**Values of formation energy, mean nearest-neighbour distance and density for crystals of four elements**

This table lists the formation energy, mean nearest-neighbour distance and density of 9 crystals of four elements, calculated with MACE-MPA-0 in MACE 0.3.16.

```
crystal,formation energy (eV/atom),mean nearest-neighbour distance (Å),density (g/cm³)
AlIn2BN4 (I-4),-0.437,1.80,5.907
Mn2FeCo2Ni7 (Pm),-0.075,2.50,8.477
Ti2CoNiSi2 (Amm2),-0.800,2.41,5.715
CdHg3Te2S2 (Cmm2),-0.238,2.68,6.745
Sc2TiSnO7 (Cm),-3.005,1.93,3.931
TiSi2SnC2 (Imm2),0.137,2.04,4.576
Y2ScAl3N6 (P3m1),-1.297,2.01,3.881
MgZnSn2O6 (R3),-1.958,2.06,5.957
NbAg2OsO6 (R-3),-1.345,2.06,8.128
```

The highest density in the table belongs to Mn2FeCo2Ni7, at 8.477 g/cm³, and the lowest density belongs to Y2ScAl3N6, at 3.881 g/cm³. On the whole, a larger mean nearest-neighbour distance goes along with a higher density in this table. TiSi2SnC2 doesn't follow this tendency: its mean nearest-neighbour distance is larger than that of AlIn2BN4 (2.04 Å against 1.80 Å), yet its density is lower (4.576 g/cm³ against 5.907 g/cm³). The 3 crystals that contain titanium have a mean density of 4.741 g/cm³, the others one of 6.516 g/cm³. With a mean nearest-neighbour distance of 2.04 Å for TiSi2SnC2 and 2.06 Å for NbAg2OsO6, the two are almost level, yet their values of density differ clearly, at 4.576 g/cm³ and 8.128 g/cm³.